Calculated ionisation energy, band gap and electron affinity of films that contain fluorine

The table below gives the ionisation energy, band gap and electron affinity of 9 films that contain fluorine, all calculated with HSE06@PBE in GPAW 26.7.0. The crystal structures had previously been relaxed with PBE.

```
crystal	crystal structure	film	ionisation energy (eV)	band gap (eV)	electron affinity (eV)
K2SiF6(110)	Fm-3m	5.8 Å	10.07	8.8	1.272
CaF2(111)	fluorite	15.9 Å	9.86	8.7	1.167
CsRbGeF6(110)	F-43m	12.7 Å	9.95	8.1	1.858
Rb2SnF6(10-10)	P-3m1	10.7 Å	9.30	7.6	1.659
BaSrCl2F2(110)	Imma	6.5 Å	7.53	6.3	1.252
CaHF(110)	half-Heusler	9.7 Å	5.65	4.9	0.785
Cs2HF(11-20)	R-3m	4.4 Å	3.82	3.2	0.625
Mg2Zn2ClF7(100)	–	13 Å, Cl at the surface	7.90	2.8	5.079
BaCdSbF(100)	P4/nmm	7.0 Å	3.54	0.9	2.614
```

On the whole, the ionisation energy is higher where the band gap is larger. The tendency does not hold for CaHF(110) and Mg2Zn2ClF7(100). With a band gap of 4.9 eV, CaHF(110) exceeds Mg2Zn2ClF7(100) (2.8 eV), while its ionisation energy of 5.65 eV is lower than the 7.90 eV of Mg2Zn2ClF7(100). Of the crystals listed, K2SiF6(110) has the largest band gap, at 8.8 eV, and BaCdSbF(100) the smallest, at 0.9 eV.